This table collects calculated minimum direct gaps for 13 crystals that contain silicon, obtained with sX-LDA in VASP. These calculations start from structures relaxed with another method, r2SCAN. The mean atomic mass is not a calculated result but follows from the formula.

| crystal | minimum direct gap (eV) | mean atomic mass (u) |
|---|---|---|
| SiBPN4 (R3) | 5.77 | 18 |
| TiSiO4 (I-4m2) | 4.08 | 23 |
| ZnSiO3 (R3m) | 4.58 | 28 |
| Si2GeSnO8 (Cmmm) | 4.47 | 31 |
| InCuSi2O6 (R3) | 3.01 | 33 |
| SiGe6O8 (F-43m) | 3.23 | 39 |
| HfSi2SnO8 (Cmmm) | 4.55 | 40 |
| Si2SnPbO8 (Cmmm) | 2.61 | 43 |
| Ba2SiO4 (I4/mmm) | 4.47 | 52 |
| SiSn6O8 (F-43m) | 2.19 | 58 |
| SiSnPb2P4 (I-4) | 0.54 | 86 |
| SiPb6O8 (F-43m) | 3.05 | 93 |
| SiSnPb2As4 (I-4) | 0.50 | 108 |

As a tendency, mean atomic mass and minimum direct gap move in opposite directions across these crystals. Ba2SiO4 has a higher mean atomic mass than InCuSi2O6 (52 u against 33 u), yet its minimum direct gap is larger: 4.47 eV against 3.01 eV.

Likewise, HfSi2SnO8 has a higher mean atomic mass than TiSiO4, with 40 u against 23 u, and yet the minimum direct gap of HfSi2SnO8, at 4.55 eV, is larger than the value of 4.08 eV for TiSiO4. The 4 crystals that contain lead have a mean minimum direct gap of 1.67 eV, the others a mean of 4.04 eV.